**Debye temperature, mean nearest-neighbour distance and longitudinal speed of sound for a set of crystals of space group P4/mmm**

The Debye temperature, mean nearest-neighbour distance and longitudinal speed of sound in this table were calculated for 12 crystals of space group P4/mmm with PET-OMat-S. The calculations were run in UPET.

\begin{tabular}{lrrr}
\hline
crystal & elastic Debye temperature (K) & mean nearest-neighbour distance (Å) & longitudinal speed of sound (km/s) \\
\hline
Sr2CaAsBr3 & 236.99 & 3.07 & 4.0 \\
Sc2AlRu & 411.43 & 2.85 & 5.9 \\
Mn2ZnCd & 313.05 & 2.71 & 4.2 \\
MnGa2Cu & 338.46 & 2.63 & 4.7 \\
Fe2Ni2Pt5Si & 274.60 & 2.62 & 4.3 \\
NiMo & 427.61 & 2.62 & 6.0 \\
TaNbCo6 & 469.73 & 2.57 & 5.8 \\
TiTaAl2Co4 & 405.63 & 2.51 & 5.6 \\
CsYSn2O6 & 482.10 & 2.22 & 6.1 \\
NbAlC2 & 817.52 & 2.20 & 9.1 \\
Ba2TaRuO6 & 461.14 & 2.17 & 5.9 \\
Sr2VAlO6 & 660.97 & 2.05 & 7.7 \\
\hline
\end{tabular}

Among these crystals, Sr2CaAsBr3 has the largest mean nearest-neighbour distance, at 3.07 Å, and Sr2VAlO6 the smallest, at 2.05 Å. Crystals with a larger mean nearest-neighbour distance mostly have a lower Debye temperature. Sc2AlRu goes against this trend. Its mean nearest-neighbour distance is larger than that of Fe2Ni2Pt5Si, 2.85 Å against 2.62 Å. Yet its Debye temperature is higher, 411.43 K against 274.60 K. A similar mean nearest-neighbour distance does not mean a similar Debye temperature here: NbAlC2 and Ba2TaRuO6 have mean nearest-neighbour distances of 2.20 Å and 2.17 Å, but Debye temperatures of 817.52 K and 461.14 K.